# Crystals of four elements: longitudinal speed of sound and bulk modulus

Calculated longitudinal speed of sound and bulk modulus of 12 crystals of four elements are given below. Method: Stillinger-Weber. Program: LAMMPS.

| crystal | structure | longitudinal speed of sound (km/s) | bulk modulus (GPa) |
|---|---|---|---|
| Zn3CdHg2S6 | Cm | 4.74 | 84 |
| Zn4HgSe2S3 | R3m | 4.60 | 77 |
| Zn2HgTe2S | P3m1 | 3.91 | 68 |
| Zn2Hg3Se2S3 | Cm | 3.74 | 66 |
| Cd12TeSeS10 | P1 | 4.65 | 59 |
| Hg5TeSeS3 | R3m | 3.22 | 58 |
| Cd7HgTe2S6 | P3m1 | 4.21 | 57 |
| Cd6TeSe3S2 | P2 | 3.77 | 56 |
| ZnHg2Te2S | Imm2 | 3.26 | 55 |
| ZnHg3Te2Se2 | Pm | 3.06 | 49 |
| Cd8Te6SeS | Pmm2 | 3.60 | 46 |
| Cd2Hg3Te4Se | Imm2 | 3.04 | 44 |

As a tendency, longitudinal speed of sound is higher in crystals whose bulk modulus is higher. The tendency does not hold for Zn2Hg3Se2S3 and Cd7HgTe2S6. Although the bulk modulus of Zn2Hg3Se2S3 (66 GPa) is higher than that of Cd7HgTe2S6 (57 GPa), its longitudinal speed of sound (3.74 km/s) is lower than that of Cd7HgTe2S6 (4.21 km/s). For Hg5TeSeS3 and Cd7HgTe2S6, bulk modulus is almost the same (58 GPa, 57 GPa), while longitudinal speed of sound is clearly not (3.22 km/s, 4.21 km/s). The 9 crystals that contain tellurium have a mean bulk modulus of 55 GPa, the others one of 76 GPa. Zn3CdHg2S6 has the highest bulk modulus in the table (84 GPa), Cd2Hg3Te4Se the lowest (44 GPa).